In this section we turn to 10 crystals of space group Cm, whose bulk modulus, band gap and estimated Vickers hardness were calculated with PBE using VASP and are set out in the table below.

<table>
<tr><th>crystal</th><th>bulk modulus (GPa)</th><th>band gap (eV)</th><th>estimated Vickers hardness (GPa)</th></tr>
<tr><td>Al4GaAsP4</td><td>78.5</td><td>1.486</td><td>6.98</td></tr>
<tr><td>Al6Sb5P</td><td>53.5</td><td>0.972</td><td>4.68</td></tr>
<tr><td>Al4SbAs2P</td><td>64.6</td><td>0.944</td><td>5.71</td></tr>
<tr><td>Al4Sb2AsP</td><td>60.1</td><td>0.942</td><td>5.27</td></tr>
<tr><td>Al2InSb2As</td><td>49.2</td><td>0.382</td><td>4.19</td></tr>
<tr><td>GaIn5As6</td><td>50.2</td><td>0.000</td><td>4.02</td></tr>
<tr><td>In3AsPN</td><td>67.5</td><td>0.000</td><td>4.79</td></tr>
<tr><td>AlGaIn2Sb4</td><td>41.3</td><td>0.000</td><td>3.52</td></tr>
<tr><td>Ga4SbAs2P</td><td>58.5</td><td>0.000</td><td>5.84</td></tr>
<tr><td>AlIn4As5</td><td>53.1</td><td>0.000</td><td>4.16</td></tr>
</table>

Comparing the bulk modulus with the estimated Vickers hardness, one finds that the two mostly rise together, a higher bulk modulus going with a higher estimated Vickers hardness in most of the table. The tendency does not hold everywhere. Compared with Ga4SbAs2P, In3AsPN has the higher bulk modulus (67.5 GPa against 58.5 GPa) but an estimated Vickers hardness that is lower, 4.79 GPa against 5.84 GPa. A mean estimated Vickers hardness of 5.54 GPa is found for the 6 crystals that contain phosphorus, and of 3.97 GPa for the rest.